# Table of formation energy and net spin moment per atom for crystals of three elements

Included here are 13 crystals of three elements, each with its formation energy and net spin moment per atom. The calculations were carried out in VASP at the LDA level.

| crystal | structure | formation energy (eV/atom) | net moment per atom (μB) |
|---|---|---|---|
| Mn2SiO4 | I-42m | -1.9992 | 1.4 |
| Fe3NiC | Pm-3m | 0.0748 | 1.2 |
| Fe3CoPd8 | P2/m | -0.0111 | 1.1 |
| Fe2Ni9Pt | P4/mmm | -0.0513 | 0.9 |
| Ba3Fe2O6 | I4/mmm | -2.3573 | 0.7 |
| BaCoO2 | P3_121 | -1.9705 | 0.7 |
| MnNiS2 | Fd-3m | -0.3829 | 0.7 |
| MnFeCo6 | P4/mmm | -0.0024 | 0.6 |
| MnMoN2 | P6_3/mmc | -0.7495 | 0.5 |
| Cr2AlBi | P2_1 | 0.5158 | 0.4 |
| CoRh2O4 | spinel | -0.9983 | 0.4 |
| Mg2VO4 | spinel | -2.9060 | 0.1 |
| FeNiB2 | Amm2 | -0.4331 | 0.1 |

Sorting by formation energy does not bring the values of net spin moment per atom into any recognisable order. Mn2SiO4 and BaCoO2 have nearly the same formation energy (-1.9992 eV/atom and -1.9705 eV/atom) but clearly different values of net spin moment per atom (1.4 μB and 0.7 μB).